Crystals of three elements: maximum zone-centre phonon frequency without LO shift, volume per atom and minimum optical phonon frequency

The following table holds calculated values. It gives the maximum zone-centre phonon frequency without LO shift, volume per atom and minimum optical phonon frequency for 11 crystals of three elements. The calculations used LDA in GPAW 26.7.0.

```
crystal	structure	max. phonon at Γ, no LO shift (cm⁻¹)	volume per atom (Å³)	min. optical phonon at Γ (cm⁻¹)
ScTaO4	I-4m2	688.51	12.66	111
Ta2NbC3	P-3m1	681.35	10.73	112
ZrHfN2	P-6m2	670.37	11.30	166
In2CS	R3m	548.12	19.85	67
BeGeAs2	R3m	537.44	19.18	72
CaLiAs	P-6m2	469.65	20.19	107
NaTiS2	R-3m	402.17	16.92	160
Li2InCd	F-43m	330.87	17.44	131
GaAlSb2	P3m1	316.69	27.97	42
HfTiGe2	Amm2	281.55	16.45	50
GaInAs2	R3m	257.21	24.74	48
```

The largest volume per atom belongs to GaAlSb2. The smallest volume per atom belongs to Ta2NbC3. In most cases, the crystal with the larger volume per atom has the lower minimum optical phonon frequency. CaLiAs and HfTiGe2 form an exception. CaLiAs has the larger volume per atom of the two, with 20.19 Å³ against 16.45 Å³. Its minimum optical phonon frequency, however, is higher, with 107 cm⁻¹ against 50 cm⁻¹. The tendency also fails for NaTiS2 and ScTaO4. Here NaTiS2 has a larger volume per atom (16.92 Å³ versus 12.66 Å³). Its minimum optical phonon frequency, however, is higher (160 cm⁻¹ versus 111 cm⁻¹). 3 crystals in the table contain arsenic. Their mean volume per atom is 21.37 Å³. The mean for the other crystals is 16.66 Å³.